The density of states near the Fermi level and Fermi velocity of crystals of four elements compared

The density of states near the Fermi level and Fermi velocity of 11 crystals of four elements were calculated with WC in SIESTA, and the results are collected in the following table. Before these calculations, the structures were relaxed with PBEsol, a different method. Unlike the other columns, the mean atomic mass needs no calculation of this kind, since it follows from the formula.

```
crystal   structure  mean atomic mass (u)  DOS within 0.2 eV of the Fermi level (states/eV per atom)  mean Fermi velocity (×10⁵ m/s)
HfWSiC          R3m                 100.6                                                       0.40                             3.9
VMnBiAs        P3m1                  97.4                                                       0.58                             2.2
HfTaCN         P3m1                  96.4                                                       0.19                             5.1
VMnSbAs        P3m1                  75.6                                                       0.70                             2.0
ZrTaCN         P3m1                  74.5                                                       0.21                             5.2
TiWCO           R3m                  64.9                                                       0.24                             6.2
TiTaCN         P3m1                  63.7                                                       0.27                             4.4
AlWPC          P3m1                  63.5                                                       0.53                             5.8
ZrTiSiGe       Pmm2                  60.0                                                       0.51                             3.7
CoNiSiGe       Pmm2                  54.6                                                       0.54                             3.1
VMnAsP         P3m1                  52.9                                                       0.67                             2.3
```

Of all the crystals in the table, TiWCO has the highest Fermi velocity, 6.2 ×10⁵ m/s, and VMnSbAs the lowest, 2.0 ×10⁵ m/s. The density of states near the Fermi level and the Fermi velocity tend to move in opposite directions: where the density of states near the Fermi level is higher, the Fermi velocity is usually lower.

One exception is AlWPC compared with TiTaCN. Its density of states near the Fermi level of 0.53 states/eV per atom exceeds the 0.27 states/eV per atom of TiTaCN, while its Fermi velocity of 5.8 ×10⁵ m/s is higher than the 4.4 ×10⁵ m/s of TiTaCN. If we split the table, the 3 crystals that contain arsenic come to a mean Fermi velocity of 2.2 ×10⁵ m/s, and the remaining ones to 4.7 ×10⁵ m/s. Although the density of states near the Fermi level of AlWPC (0.53 states/eV per atom) is close to that of CoNiSiGe (0.54 states/eV per atom), the two crystals differ clearly in Fermi velocity, with 5.8 ×10⁵ m/s and 3.1 ×10⁵ m/s.

Whether every crystal in the list can be made is not something these calculations reveal, and some of them exist only on paper.